Listed here are 6 crystals that contain oxygen with their formation energy and band gap, calculated with PBE+D3(BJ) in Quantum ESPRESSO. Unlike the other columns, the mean atomic mass comes from the formula, not from the calculations.

```json
[
  {"crystal": "Zn2SO4", "structure": "P2/c", "formation energy (eV/atom)": -1.169, "band gap (eV)": 2.519, "mean atomic mass (u)": 32.4},
  {"crystal": "BaO10", "structure": "P4/mcc", "formation energy (eV/atom)": -0.433, "band gap (eV)": 0.000, "mean atomic mass (u)": 27.0},
  {"crystal": "BaSrO20", "structure": "P422", "formation energy (eV/atom)": -0.429, "band gap (eV)": 0.000, "mean atomic mass (u)": 24.8},
  {"crystal": "ZnSn3O4", "structure": "I4mm", "formation energy (eV/atom)": -1.247, "band gap (eV)": 1.276, "mean atomic mass (u)": 60.7},
  {"crystal": "LiGaO2", "structure": "P4mm", "formation energy (eV/atom)": -1.570, "band gap (eV)": 0.000, "mean atomic mass (u)": 27.2},
  {"crystal": "HgO", "structure": "Imm2", "formation energy (eV/atom)": -0.198, "band gap (eV)": 0.304, "mean atomic mass (u)": 108.3}
]
```

The mean atomic mass and the band gap tend to rise together. The tendency does not hold for HgO and Zn2SO4. Although the mean atomic mass of HgO is higher (108.3 u against 32.4 u), its band gap is smaller (0.304 eV against 2.519 eV).